This table collects 8 crystals of space group Cmmm that contain oxygen. Their mean nearest-neighbour distance and band gap were calculated with SIESTA at the LDA level. Mean atomic masses are taken from the formulas and are not part of the calculated output.

\begin{tabular}{lrrr}
\hline
crystal & mean nearest-neighbour distance (Å) & band gap (eV) & mean atomic mass (u) \\
\hline
InAsO4 & 1.895 & 0.0 & 42.3 \\
SiSn3O8 & 1.904 & 1.0 & 42.7 \\
NbCrO4 & 1.940 & 0.0 & 34.8 \\
IrWO4 & 1.951 & 0.0 & 73.3 \\
Nb3O7F & 1.955 & 1.5 & 37.2 \\
CoPt3O6 & 1.992 & 0.0 & 74.0 \\
NbInO4 & 1.994 & 1.9 & 45.3 \\
KTaO3 & 2.111 & 2.0 & 53.6 \\
\hline
\end{tabular}

IrWO4 and Nb3O7F have nearly the same mean nearest-neighbour distance (1.951 Å and 1.955 Å), but their band gaps clearly differ: 0.0 eV against 1.5 eV. On the whole, mean nearest-neighbour distance and band gap rise together here: a larger mean nearest-neighbour distance usually comes with a larger band gap. One exception is CoPt3O6. Its mean nearest-neighbour distance is larger than that of SiSn3O8 (1.992 Å against 1.904 Å), yet its band gap is smaller (0.0 eV against 1.0 eV).